# Crystals of space group Amm2 that contain oxygen: calculated band gaps

We report the band gaps of 6 crystals of space group Amm2 that contain oxygen, calculated at the HSE06@PBE level with GPAW 26.7.0. Prior to these calculations, all structures were relaxed using r2SCAN. The mean atomic mass is not a calculated quantity but follows directly from the chemical formula.

| crystal | mean atomic mass (u) | band gap (eV) |
|---|---|---|
| MgSiP2O8 | 20.19 | 5.604 |
| KLaZr2O6 | 45.64 | 5.148 |
| MgSiAs2O8 | 27.52 | 4.155 |
| PbZrO3 | 69.28 | 3.671 |
| MgSiSb2O8 | 35.33 | 2.790 |
| TaPb2BiO6 | 90.03 | 2.512 |

The largest band gap in the table belongs to MgSiP2O8 (5.604 eV), and the smallest to TaPb2BiO6 (2.512 eV). In broad terms, the mean atomic mass tends to be lower where the band gap is larger. KLaZr2O6 and MgSiAs2O8 run counter to this tendency. The band gap of KLaZr2O6 (5.148 eV) exceeds that of MgSiAs2O8 (4.155 eV), whereas the mean atomic mass of KLaZr2O6 (45.64 u) is higher than that of MgSiAs2O8 (27.52 u). Along the series MgSiP2O8 5.604 eV, MgSiAs2O8 4.155 eV, MgSiSb2O8 2.790 eV, in which a single element is replaced by the one below it in its group, the band gap decreases at every step.